## Computed effective hole mass, minimum direct gap and effective electron mass in crystals that contain oxygen

In this table you will find 7 crystals that contain oxygen. I computed their effective hole mass, minimum direct gap and effective electron mass with LDA, running GPAW. These values rest on structures that had already been relaxed, using PBEsol rather than the present method.

| crystal | structure | hole mass (mₑ) | minimum direct gap (eV) | electron mass (mₑ) |
|---|---|---|---|---|
| AlInO3 | R3c | 2.6 | 2.4 | 0.29 |
| LiInO2 | I4_1/amd | 1.0 | 2.6 | 0.29 |
| Al2GaInO6 | Cm | 2.6 | 2.8 | 0.30 |
| HfSnPb2O6 | I4mm | 0.6 | 2.6 | 0.32 |
| LiInO2 | P4_12_12 | 1.3 | 1.7 | 0.33 |
| Hf2GeSnO8 | Cmmm | 1.7 | 1.9 | 0.34 |
| TaSbO5 | Pmmm | 1.4 | 1.3 | 0.41 |

Where the minimum direct gap is larger, the effective electron mass is mostly smaller. I would point to Al2GaInO6 and AlInO3 as a case that goes against this. Although Al2GaInO6 has the larger minimum direct gap (2.8 eV, compared with 2.4 eV), its effective electron mass (0.30 mₑ) is larger than that of AlInO3 (0.29 mₑ). The 4 crystals that contain indium have a mean effective electron mass of 0.30 mₑ, the others one of 0.36 mₑ.